Below are 14 point defects in crystals that contain zinc with their change in volume per atom and substitution energy. The values come from calculations with r2SCAN+D3(BJ)-ATM, run in the unnamed plane-wave code.

| crystal | crystal structure | defect | change in volume (%) | substitution energy (eV) |
|---|---|---|---|---|
| ZnMoO4 | P2/c | Hg-doped, cell of 24 atoms | 4.960 | 3.14 |
| Ca3Zn2Cu2P4 | P-3m1 | Sb-doped, cell of 33 atoms | 2.715 | 1.08 |
| Zn3Ga2Se6 | R3 | In-doped, cell of 33 atoms | 2.418 | 1.61 |
| TiZnO3 | R-3 | Hg-doped, cell of 40 atoms | 2.329 | 3.26 |
| InGaZnO4 | R3m | Re-doped, cell of 28 atoms | 2.313 | 4.56 |
| KZn2BBr2O3 | R32 | Sb-doped, cell of 63 atoms | 1.584 | 3.87 |
| ZnCu2SiSe4 | I-4 | Ga-doped, cell of 32 atoms | 1.407 | 1.59 |
| ZnCu2SiTe4 | I-42m | Sn-doped, cell of 32 atoms | 0.008 | 1.79 |
| ZnGeSb2 | I-42d | Sn-doped, cell of 32 atoms | −0.101 | 0.53 |
| Mg2ZnCdO4 | P4/mmm | N-doped, cell of 32 atoms | −0.258 | 4.77 |
| ZnCu2GeTe4 | I-4 | Ga-doped, cell of 40 atoms | −0.318 | −0.98 |
| Cu2ZnSnS4 | I-4 | Ag-doped, cell of 32 atoms | −0.718 | 1.89 |
| Cu2ZnSnSe4 | I-4 | Re-doped, cell of 40 atoms | −1.372 | 2.40 |
| Sr2ZnMoO6 | I4/m | V-doped, cell of 40 atoms | −1.526 | 0.95 |

The change in volume per atom does not follow the substitution energy in any clear way. At 4.77 eV, the substitution energy of N-doped Mg2ZnCdO4 is the highest here. The substitution energy of Ga-doped ZnCu2GeTe4, −0.98 eV, is the lowest. The table can be split by whether the crystals contain oxygen. The 6 that do have a mean substitution energy of 3.42 eV. The others have a mean of 1.24 eV. The energies are for neutral defects. The reference for exchanged atoms is the pure elements.